### Crystals that contain iron and their mean nearest-neighbour distance, formation energy and density

Here we look at 11 crystals that contain iron. For each one, PET-OMat-S calculations in UPET 0.3.1 gave the mean nearest-neighbour distance, formation energy and density shown in the table.

```
crystal     structure  mean nearest-neighbour distance (Å)  formation energy (eV/atom)  density (g/cm³)
Fe2NiPd5       I4/mmm                                2.703                      −0.081             10.3
FeWSn2           P2_1                                2.676                       0.404             10.9
ZrHfFe4         F-43m                                2.611                      −0.303              9.6
Fe2Co3Au3        P4mm                                2.553                       0.097             13.1
LaFe2Ge2       I4/mmm                                2.540                      −0.459              7.5
Fe5Ni3Pt2        P2/m                                2.520                      −0.111             11.3
ZnAl3FeNi3       P4mm                                2.479                      −0.486              6.6
FeRuTe2Se2       P2/m                                2.467                      −0.255              7.9
FeCo2Ni          P4mm                                2.467                      −0.009              8.7
Fe2Si           P-3m1                                2.378                      −0.385              7.3
Fe2Ni2AsP        R-3m                                2.271                      −0.270              7.4
```

Crystals with a higher density mostly have a higher formation energy as well. Not every pair follows this. For ZrHfFe4 and FeRuTe2Se2 the density is 9.6 g/cm³ and 7.9 g/cm³, and the formation energy is −0.303 eV/atom and −0.255 eV/atom, so ZrHfFe4 has the higher density but the lower formation energy.

Take one more pair, Fe5Ni3Pt2 and FeCo2Ni. The density is 11.3 g/cm³ for Fe5Ni3Pt2 and 8.7 g/cm³ for FeCo2Ni, so Fe5Ni3Pt2 has the higher density. Still, the formation energy of Fe5Ni3Pt2 (−0.111 eV/atom) is lower than that of FeCo2Ni (−0.009 eV/atom). The highest formation energy in the table belongs to FeWSn2 (0.404 eV/atom), the lowest to ZnAl3FeNi3 (−0.486 eV/atom). Not all of these crystals may be possible to make, and calculations of this kind cannot decide that. Some exist only on paper.